**Crystals that contain calcium: calculated mean nearest-neighbour distance, formation energy, density and minimum direct gap**

This memo reports the mean nearest-neighbour distance, formation energy, density and minimum direct gap of 10 crystals that contain calcium. All values were calculated with PBEsol using VASP 6.6.1.

```
crystal,structure,mean nearest-neighbour distance (Å),formation energy (eV/atom),density (g/cm³),minimum direct gap (eV)
Ca2PBr,P-6m2,2.8512,-1.397,2.6,1.4
CaZn2As2,P-3m1,2.5983,-0.648,5.2,0.4
BaCaI2F2,R3m,2.7213,-2.767,4.5,3.5
SrCaSn,Pnma,3.2541,-0.716,4.0,0.3
CaZnGe2O6,P4/mmm,1.9987,-1.722,5.6,1.8
Ca2SnO4,Pbam,2.1584,-2.610,4.8,2.8
Sr2CaWO6,Fm-3m,2.1460,-2.833,5.9,2.8
Ca2ScTaO6,P4/mmm,2.1017,-3.152,5.2,1.9
SrCa2PN,P4/mmm,2.5719,-1.004,3.2,0.3
CaZn2CdO4,Pm,2.0347,-1.712,5.3,0.9
```

In general, crystals with a larger minimum direct gap have a lower formation energy, although the relation is not strict. The tendency is not followed by BaCaI2F2 and Ca2ScTaO6. Here BaCaI2F2 has the larger minimum direct gap, 3.5 eV compared with 1.9 eV, while its formation energy of -2.767 eV/atom is higher than the value of -3.152 eV/atom for Ca2ScTaO6.